Table of computed maximum zone-centre phonon frequency without LO shift and minimum optical phonon frequency for crystals of two elements

Below we give the maximum zone-centre phonon frequency without LO shift and minimum optical phonon frequency for 11 crystals of two elements, as calculated with HSE12 in the unnamed code.

| crystal | structure | max. phonon at Γ, no LO shift (cm⁻¹) | min. optical phonon at Γ (cm⁻¹) |
|---|---|---|---|
| Au5Sn | R32 | 131.5 | 40 |
| AuSn | NiAs type | 156.1 | 53 |
| Ag5Sn | R32 | 153.8 | 65 |
| Ga2Te5 | I4/m | 240.4 | 66 |
| Y2Se3 | P-3m1 | 208.1 | 74 |
| AgPt | P4/nmm | 180.0 | 76 |
| TiPd | Pmma | 248.5 | 81 |
| PtRh | P4/nmm | 250.2 | 88 |
| PtRu | P4/nmm | 254.9 | 96 |
| Y2O3 | P-3m1 | 509.8 | 143 |
| NbRh3 | Cu3Au type | 240.9 | 151 |

The minimum optical phonon frequency and the maximum zone-centre phonon frequency without LO shift follow a common trend: where the minimum optical phonon frequency is higher, the maximum zone-centre phonon frequency without LO shift is usually higher too. One exception is AgPt: its minimum optical phonon frequency is higher than that of Ga2Te5 (76 cm⁻¹ against 66 cm⁻¹), yet its maximum zone-centre phonon frequency without LO shift is lower (180.0 cm⁻¹ against 240.4 cm⁻¹). The table spans maximum zone-centre phonon frequency without LO shift values between 131.5 cm⁻¹, for Au5Sn, and 509.8 cm⁻¹, for Y2O3.